The table lists the Young's modulus and volume per atom of 9 crystals of space group Imm2 that contain phosphorus, as calculated with PET-MAD-S 1.6 in UPET.

| crystal | Young's modulus (GPa) | volume per atom (Å³) |
|---|---|---|
| In5Sb3P2 | 61 | 30.893 |
| In5As4P | 65 | 27.854 |
| Al2GaBi2P | 74 | 27.806 |
| AlIn2SbP2 | 74 | 26.727 |
| Al2Ga3Sb3P2 | 89 | 25.289 |
| Al2In3P5 | 93 | 23.490 |
| Ga3As2P | 106 | 21.924 |
| Al4GaAs2P3 | 111 | 21.416 |
| AlGa4P5 | 122 | 20.291 |

Crystals with a larger volume per atom tend to have a lower Young's modulus. For In5Sb3P2 a volume per atom of 30.893 Å³ was obtained, the largest in the set, and for AlGa4P5 one of 20.291 Å³, the smallest.